Below are mean nearest-neighbour distance and maximum atomic spin moment of 8 crystals that contain oxygen, calculated with PBE using VASP 6.6.1.

| crystal | structure | mean nearest-neighbour distance (Å) | max. spin moment of an atom (μB) |
|---|---|---|---|
| TaNiO4 | Cmmm | 1.96 | 0.90 |
| YNbMn2O6 | Cc | 2.00 | 4.40 |
| MgCd2Cu3O6 | P3m1 | 2.03 | 0.18 |
| SrCeNiO4 | I4mm | 2.06 | 0.55 |
| BaMnO3 | cubic perovskite | 2.13 | 2.53 |
| MnNiO2 | P3m1 | 2.14 | 4.32 |
| V3GeS4O | P-6m2 | 2.25 | 1.97 |
| CeClO | Cmme | 2.64 | 0.95 |

The largest maximum atomic spin moment belongs to YNbMn2O6 (4.40 μB) and the smallest to MgCd2Cu3O6 (0.18 μB). The maximum atomic spin moment says little about the mean nearest-neighbour distance here. The 3 crystals that contain manganese have a mean maximum atomic spin moment of 3.75 μB, the others 0.91 μB.